The table below lists the formation energy and mean nearest-neighbour distance of 8 crystals of space group R-3c that contain oxygen, calculated with SevenNet-0 in SevenNet.

| crystal | formation energy (eV/atom) | mean nearest-neighbour distance (Å) |
|---|---|---|
| Rb3AuO2 | -0.993 | 2.480 |
| Hf3O | -1.264 | 2.243 |
| LaInO3 | -2.505 | 2.213 |
| LaGaO3 | -2.710 | 2.085 |
| LiNbO3 | -2.480 | 2.006 |
| YAlO3 | -3.320 | 1.979 |
| CuOsO3 | -0.747 | 1.936 |
| CuIrO3 | -0.598 | 1.918 |

The highest formation energy in the table belongs to CuIrO3, at -0.598 eV/atom, while the lowest is that of YAlO3, at -3.320 eV/atom. Within this table, the formation energy and the mean nearest-neighbour distance show no clear relation to each other.